Density and volume per atom across crystals of space group P-3m1

We run PBE calculations in VASP on 10 crystals of space group P-3m1 and collect their density and volume per atom in the table below. The mean atomic mass in the table doesn't come from the calculations. We get it straight from the formula.

| crystal | density (g/cm³) | mean atomic mass (u) | volume per atom (Å³) |
|---|---|---|---|
| LaLuSc2O6 | 5.78 | 50 | 14.4 |
| GaAlN2 | 4.76 | 31 | 10.9 |
| Ni3CuAu2Sn6 | 9.51 | 112 | 19.6 |
| Mg2CdSb2 | 4.88 | 81 | 27.6 |
| HfCrN2 | 10.07 | 65 | 10.7 |
| MnCrSb2 | 7.23 | 88 | 20.1 |
| Zr2Nb4C3 | 7.22 | 66 | 15.1 |
| Cs2LiFeF6 | 4.03 | 44 | 18.2 |
| InAg | 8.34 | 111 | 22.2 |
| HgPt2Se3 | 10.28 | 138 | 22.3 |

Of all these crystals, HfCrN2 shows the smallest volume per atom at 10.7 Å³, while Mg2CdSb2 reaches 27.6 Å³, the largest volume per atom here. The table shows a clear tendency. Crystals whose volume per atom is larger mostly have a mean atomic mass that is higher too. Take Mg2CdSb2 and Ni3CuAu2Sn6. The volume per atom of Mg2CdSb2 is larger, 27.6 Å³ against 19.6 Å³, but its mean atomic mass, 81 u, is lower than that of Ni3CuAu2Sn6, 112 u.